A look at ionisation energy and electron affinity in films with (0001) faces that contain nitrogen

The following table brings together 12 films with (0001) faces that contain nitrogen, with ionisation energy and electron affinity for each, as calculated with PBEsol in the program Quantum ESPRESSO 7.5.

| crystal | crystal structure | film | ionisation energy (eV) | electron affinity (eV) |
|---|---|---|---|---|
| Ge3N4(0001) | – | 8 Å, N at the surface | 6.0 | 5.253 |
| Si3N4(0001) | P6_3/m | 4.4 Å | 5.9 | 4.655 |
| Si15P2N18(0001) | – | 7 Å, P at the surface | 5.8 | 4.369 |
| Ge15P2N18(0001) | – | 8 Å, P at the surface | 5.8 | 4.787 |
| Sn3N4(0001) | P6_3/m | 8.6 Å | 5.8 | 5.742 |
| Si15Sb2N18(0001) | – | 7 Å, Sb at the surface | 5.3 | 3.725 |
| Ge15Sb2N18(0001) | – | 8 Å, Sb at the surface | 5.2 | 4.433 |
| Sr3GaN3(0001) | P6_3/m | 8.1 Å | 3.5 | 2.808 |
| Sr3AlN3(0001) | P6_3/m | 13.3 Å | 3.4 | 2.871 |
| Ba3GaN3(0001) | P6_3/m | 8.5 Å | 3.0 | 2.363 |
| Ba9Sc2GaN9(0001) | – | 8 Å, Sc at the surface | 2.4 | 2.041 |
| Sr3CrN3(0001) | P6_3/m | 5.2 Å | 2.3 | 1.877 |

As a rule, crystals with a larger electron affinity here also have a higher ionisation energy, though the pattern is not without exceptions. Not every crystal follows suit. Although Sn3N4(0001) exceeds Si3N4(0001) in electron affinity, with 5.742 eV against 4.655 eV, its ionisation energy of 5.8 eV is lower than that of Si3N4(0001), which is 5.9 eV.

At one end of the range stands Sn3N4(0001), whose electron affinity of 5.742 eV is the largest here. At the other end is Sr3CrN3(0001), with 1.877 eV. Averaged over the 3 crystals that contain gallium, the electron affinity comes to 2.404 eV. The remaining crystals average 4.190 eV.